### Computed density, Young's modulus and mean nearest-neighbour distance for crystals of space group C2/m

Computed with MEAM (LAMMPS): density, Young's modulus and mean nearest-neighbour distance for 8 crystals of space group C2/m.

```json
[
  {"crystal": "Ni6Pt", "density (g/cm³)": 11.196, "Young's modulus (GPa)": 210, "mean nearest-neighbour distance (Å)": 2.49},
  {"crystal": "MnFe3Ni8", "density (g/cm³)": 8.440, "Young's modulus (GPa)": 210, "mean nearest-neighbour distance (Å)": 2.50},
  {"crystal": "FeNi4", "density (g/cm³)": 8.628, "Young's modulus (GPa)": 209, "mean nearest-neighbour distance (Å)": 2.49},
  {"crystal": "Ni3Pd", "density (g/cm³)": 9.728, "Young's modulus (GPa)": 197, "mean nearest-neighbour distance (Å)": 2.52},
  {"crystal": "Ni5Pd2", "density (g/cm³)": 9.824, "Young's modulus (GPa)": 188, "mean nearest-neighbour distance (Å)": 2.57},
  {"crystal": "MnFe2Co", "density (g/cm³)": 8.016, "Young's modulus (GPa)": 183, "mean nearest-neighbour distance (Å)": 2.44},
  {"crystal": "Al6Co", "density (g/cm³)": 3.490, "Young's modulus (GPa)": 102, "mean nearest-neighbour distance (Å)": 2.66},
  {"crystal": "MgAl4", "density (g/cm³)": 2.471, "Young's modulus (GPa)": 66, "mean nearest-neighbour distance (Å)": 2.87}
]
```

Crystals with a higher Young's modulus mostly have a higher density too. MnFe3Ni8 breaks the pattern relative to Ni5Pd2, with a higher Young's modulus (210 GPa vs 188 GPa) but a lower density (8.440 g/cm³ vs 9.824 g/cm³). The Young's modulus averages 203 GPa over the 5 crystals that contain nickel and 117 GPa over the rest.